Table of formation energy and mean nearest-neighbour distance for crystals of space group Cm

Scope: 13 crystals of space group Cm. Quantities: formation energy and mean nearest-neighbour distance. Method: r2SCAN, run in VASP. Mean atomic mass is derived from the formula, not from the calculations.

| crystal | formation energy (eV/atom) | mean nearest-neighbour distance (Å) | mean atomic mass (u) |
|---|---|---|---|
| Mg2TiSiO6 | −3.107 | 1.7747 | 22.1 |
| MgZnSi2O6 | −2.492 | 1.7297 | 24.2 |
| Ti3VO8 | −3.188 | 1.8378 | 26.9 |
| InB5P6 | −0.157 | 2.0051 | 29.6 |
| Mg2ZnSi2GeP6 | −0.260 | 2.2758 | 35.7 |
| Ta4Nb2O15 | −3.000 | 1.9299 | 54.7 |
| AlIn5N6 | −0.333 | 2.0681 | 57.1 |
| ZrSnSe2S2 | −1.010 | 2.5916 | 72.0 |
| TiW2Si3 | −0.293 | 2.5397 | 83.3 |
| Cs4As3Cl3 | −1.262 | 3.0699 | 86.3 |
| Ta2W4C5N | −0.343 | 2.1953 | 97.6 |
| Ge2Sb2Te3Se2 | −0.084 | 2.7212 | 103.3 |
| TiTa5N3 | −1.140 | 2.1320 | 110.5 |

The mean atomic mass and the mean nearest-neighbour distance tend to rise together. Where the mean atomic mass is higher, the mean nearest-neighbour distance is mostly larger. The tendency does not hold for TiTa5N3 and ZrSnSe2S2. Although TiTa5N3 has the higher mean atomic mass, 110.5 u against 72.0 u, its mean nearest-neighbour distance of 2.1320 Å is smaller than the 2.5916 Å of ZrSnSe2S2. The comparison of AlIn5N6 with Mg2ZnSi2GeP6 gives another exception. The values of mean atomic mass are 57.1 u for AlIn5N6 and 35.7 u for Mg2ZnSi2GeP6, and those of mean nearest-neighbour distance are 2.0681 Å and 2.2758 Å. The mean atomic mass of AlIn5N6 is thus higher, while its mean nearest-neighbour distance is smaller.

Caveat: these results do not establish that every crystal here can be made. Some exist only on paper.